## Results for films that contain aluminium: surface energy and mean nearest-neighbour distance

Below are the calculated surface energy and mean nearest-neighbour distance of 18 films that contain aluminium. The calculations used PET-OMAD-S as implemented in UPET.

```
crystal           crystal structure    film  surface energy (J/m²)  mean nearest-neighbour distance (Å)
Al3Ga2(010)                    Immm   6.2 Å                  0.822                                 2.82
AlAg3(100)                   I4/mmm   6.0 Å                  1.223                                 2.79
TiAl2(100)                     Cmmm   7.8 Å                  1.839                                 2.71
NaAlSi(100)                  P4/nmm  12.3 Å                  0.695                                 2.71
Al3Cu(010)                     C2/m   8.4 Å                  1.133                                 2.59
AlIr(110)                 CsCl type  14.8 Å                  2.052                                 2.55
Al2Pd(111)             antifluorite   6.9 Å                  1.141                                 2.48
Al2Cu(100)                   I4/mcm   6.0 Å                  1.432                                 2.48
AlPt(110)                     P2_13   3.4 Å                  1.763                                 2.44
AlGaSbP(11-20)                 P3m1   6.2 Å                  0.549                                 2.41
Al4Ni3(001)                    C2/m  13.6 Å                  1.606                                 2.37
Al2GaInP4(11-20)                R3m   7.9 Å                  0.853                                 2.36
Al2AsP(100)                  Pmn2_1   7.9 Å                  0.805                                 2.36
AlGa3AsP3(11-20)                R3m   7.8 Å                  0.827                                 2.35
Al2GaP3(010)                   Imm2  11.7 Å                  1.049                                 2.34
Sc4AlN5(110)                   I4/m  19.6 Å                  2.138                                 2.12
TiAl2N3(010)                   Pmmn   8.2 Å                  1.470                                 2.01
Al2GaInO6(10-10)              P-3m1   5.4 Å                  1.003                                 1.87
```

The mean nearest-neighbour distance ranges from 1.87 Å for Al2GaInO6(10-10) to 2.82 Å for Al3Ga2(010). Sorting the crystals by surface energy does not bring any clear order into their mean nearest-neighbour distances.